Calculations with AM05 in SIESTA 5.4.2 supply the volume per atom and band gap of 14 crystals that contain oxygen, which the following table sets side by side. The mean atomic mass is simple arithmetic on the formula, not an output of the calculations.

| crystal | structure | volume per atom (Å³) | band gap (eV) | mean atomic mass (u) |
|---|---|---|---|---|
| ZnCdSn2O4 | P4/mmm | 14.0 | 0.00 | 60 |
| KMoO4 | I4_1/a | 16.7 | 0.00 | 33 |
| LiO | P4_2/mmc | 10.7 | 0.00 | 11 |
| HfNbW2O8 | P2/m | 11.6 | 0.00 | 64 |
| LaTiSO2 | P4/mmm | 14.8 | 0.00 | 50 |
| InCuO2 | P6_3/mmc | 13.9 | 0.27 | 53 |
| WO3 | P6/mmm | 15.1 | 0.45 | 58 |
| TaPb2SbO6 | Amm2 | 16.1 | 0.55 | 81 |
| MgZn3O4 | I-42m | 11.9 | 1.45 | 36 |
| ZrTiPb2O6 | P4/mmm | 13.3 | 1.67 | 65 |
| RbLiTa2O6 | Fm-3m | 12.6 | 2.06 | 55 |
| Mg2SnO4 | Pbam | 11.5 | 2.61 | 33 |
| Ba2LaTaO6 | Fm-3m | 16.3 | 3.40 | 69 |
| ZrO2 | Pca2_1 | 11.3 | 3.76 | 41 |

The band gap and the volume per atom show no clear relation in this table. Measured band gaps are usually larger than those that AM05 predicts. These calculations do not show whether all of these crystals can actually be made, and some of them exist only on paper.